# Table of mean nearest-neighbour distance and formation energy for crystals of space group P6_3/mmc

What follows are calculated mean nearest-neighbour distance and formation energy for 8 crystals of space group P6_3/mmc. I did the calculations in VASP at the PBE+D3(BJ) level.

| crystal | mean nearest-neighbour distance (Å) | formation energy (eV/atom) |
|---|---|---|
| Mg2NbTe2 | 2.7663 | 0.3108 |
| SiC | 1.7812 | 0.2916 |
| BP | 1.8457 | 0.0124 |
| Ag3Au | 2.8787 | -0.0357 |
| SiS2 | 2.3548 | -0.2543 |
| TaTe2 | 2.7870 | -0.3239 |
| WMo3S8 | 2.3993 | -0.9940 |
| GaCuO2 | 1.8981 | -1.3403 |

I get the highest formation energy for Mg2NbTe2 (0.3108 eV/atom) and the lowest formation energy for GaCuO2 (-1.3403 eV/atom). In this table, formation energy does not follow mean nearest-neighbour distance in any consistent direction.